**Computed band gap and mean nearest-neighbour distance for crystals that contain antimony**

For 8 crystals that contain antimony, the table gives the band gap and mean nearest-neighbour distance obtained from MS0 calculations in VASP. The mean atomic mass is not a calculated result but follows from the formula.

```
crystal,band gap (eV),mean atomic mass (u),mean nearest-neighbour distance (Å)
Al2InSb2P (P3m1),0.259,73.88,2.60
Al4In2Sb4AsP (Cm),0.234,77.54,2.61
CsZn4Sb2As (P4/mmm),0.000,89.11,2.82
CaCuSb (P6_3/mmc),0.000,75.13,2.79
SiSnPb2Sb4 (I-4),0.000,131.03,2.91
Al2InSb2As (P3m1),0.234,81.20,2.64
Ga4GeSb2Te (I-42m),0.233,90.33,2.53
Al2Ga2GeSb2Te (C2),0.971,79.64,2.54
```

The band gap and the mean nearest-neighbour distance tend to move in opposite directions: crystals with a larger band gap mostly show a smaller mean nearest-neighbour distance. With a band gap of 0.259 eV, Al2InSb2P exceeds Ga4GeSb2Te (0.233 eV) in this respect, yet the mean nearest-neighbour distance of Al2InSb2P, 2.60 Å, is larger than that of Ga4GeSb2Te, 2.53 Å. The largest mean nearest-neighbour distance in the table belongs to SiSnPb2Sb4 (2.91 Å), the smallest to Ga4GeSb2Te (2.53 Å).